What follows are calculated degree of spin polarisation near the Fermi level, net spin moment per atom and density of states near the Fermi level for 9 crystals that contain cobalt. I did the calculations in GPAW at the LDA level. The atomic positions and cells were taken from a prior r2SCAN relaxation. I added the mean atomic mass for comparison, but it comes straight from the formula rather than from the calculations.

```
crystal,structure,degree of spin polarisation (%),net moment per atom (μB),mean atomic mass (u),DOS within 0.2 eV of the Fermi level (states/eV per atom)
Co2As,P4/nmm,59,0.267,64.3,1.36
CoRu,NiAs type,12,0.566,80.0,1.48
MgCoPI,Pmm2,50,0.516,60.3,0.79
CaCo2As2,I4/mmm,4,0.248,61.6,0.65
TaCo,WC type,14,0.314,119.9,1.58
LaCo5,P6/mmm,77,1.144,72.3,1.77
HfCoPtSi2,Cmme,9,0.064,97.7,0.61
Ba2CoMoO6,Fm-3m,100,0.300,52.6,0.44
CoNiPt2,P3m1,66,0.793,126.9,1.23
```

There is a loose tendency for crystals with a higher density of states near the Fermi level to have a larger net spin moment per atom too. TaCo and CoNiPt2 don't fit the trend. Although TaCo has the higher density of states near the Fermi level (1.58 states/eV per atom versus 1.23 states/eV per atom), its net spin moment per atom is smaller: 0.314 μB against 0.793 μB. I see this again for Co2As against MgCoPI. The values of 1.36 states/eV per atom and 0.79 states/eV per atom make Co2As the one with the higher density of states near the Fermi level, whereas its net spin moment per atom, at 0.267 μB, is smaller than the value for MgCoPI, 0.516 μB. Of all the crystals here, LaCo5 has the largest net spin moment per atom, 1.144 μB, and HfCoPtSi2 the smallest net spin moment per atom, 0.064 μB.